Here we compare 10 crystals that contain silver. For each, the table gives the Debye temperature, elastic constant C44 and volume per atom. These were calculated with SevenNet-l3i5, using SevenNet.

| crystal | elastic Debye temperature (K) | C44 (GPa) | volume per atom (Å³) |
|---|---|---|---|
| Ag2Au7 (P-31m) | 121 | 9.79 | 18.1 |
| LiTlAg2 (I4/mmm) | 142 | 18.43 | 19.1 |
| EuAgO2 (R-3m) | 234 | 9.36 | 18.2 |
| Ag8O3F (P-3m1) | 241 | 32.28 | 15.0 |
| TaNbAg2O6 (R3) | 246 | 17.30 | 12.7 |
| Ag2Pd7 (P-31m) | 270 | 38.25 | 15.9 |
| NaNb2AgO6 (R3) | 303 | 18.94 | 12.7 |
| CoCu2Ag (R3m) | 303 | 31.50 | 13.4 |
| NaAgO (P4/mmm) | 305 | 16.95 | 16.0 |
| MgAgF3 (cubic perovskite) | 386 | 32.10 | 12.7 |

The Debye temperature and the volume per atom tend to move in opposite directions. A higher Debye temperature mostly comes with a smaller volume per atom. NaAgO and TaNbAg2O6 do not fit the tendency. NaAgO has a higher Debye temperature (305 K, against 246 K for TaNbAg2O6). Its volume per atom is larger all the same (16.0 Å³, against 12.7 Å³). The Debye temperature is highest for MgAgF3 (386 K). It is lowest for Ag2Au7 (121 K).